The table lists the band gaps of 10 crystals of three elements, calculated with r2SCAN in VASP 6.6.1. The crystal structures used here had been relaxed beforehand with rev-vdW-DF2. The column for the mean atomic mass is derived from the chemical formula of each crystal.

| crystal | structure | band gap (eV) | mean atomic mass (u) |
|---|---|---|---|
| Bi2TeSe | P3m1 | 0.17 | 156.1 |
| WAsI | P-6m2 | 0.00 | 128.6 |
| GePb5C4 | R3m | 0.00 | 115.7 |
| WTeS | P6_3mc | 0.70 | 114.5 |
| WTeS | Pm | 0.64 | 114.5 |
| WSbCl | P-6m2 | 0.00 | 113.7 |
| GaAuO2 | P4mm | 0.00 | 74.7 |
| HfPdS4 | P2/m | 0.29 | 68.9 |
| B2AsN | P3m1 | 0.00 | 27.6 |
| AlBN2 | Pmma | 2.84 | 16.5 |

The mean atomic mass and the band gap appear to be unrelated for the crystals listed here.